# Crystals that contain sulfur: calculated formation energy and effective hole mass

For 10 crystals that contain sulfur, the formation energy and effective hole mass were calculated in SIESTA 5.4.2 at the PW91 level and are listed below. No calculation is behind the mean atomic mass. It is fixed by the formula.

```
crystal	formation energy (eV/atom)	hole mass (mₑ)	mean atomic mass (u)
SrSnS2 (Pmm2)	-1.511	0.089	67.61
CdHgS2 (Pmn2_1)	-0.522	0.153	94.28
ZnCdHg2S4 (Pm)	-0.544	0.174	88.40
Pb6SeS5 (P-6m2)	-0.608	0.302	123.54
Mg3TeSeS (P3m1)	-1.199	0.479	51.92
Mg6ZnS7 (R-3m)	-1.479	0.896	31.12
Ca2Ti2SO5 (Amm2)	-3.035	0.929	28.79
Rb2K2Se3S3 (Cm)	-0.920	2.190	58.22
ZnH2SO5 (P-1)	-1.362	2.268	19.94
ZnHgSeSO8 (Pm)	-0.983	2.884	42.08
```

The largest effective hole mass in the table belongs to ZnHgSeSO8 (2.884 mₑ), the smallest to SrSnS2 (0.089 mₑ). Crystals with a higher mean atomic mass mostly have a smaller effective hole mass, though not in every case.

Against the tendency, Pb6SeS5 shows a higher mean atomic mass than SrSnS2 (123.54 u vs. 67.61 u), while its effective hole mass is larger (0.302 mₑ vs. 0.089 mₑ). Mean effective hole mass: 2.027 mₑ for the 3 crystals that contain oxygen, 0.612 mₑ for all others.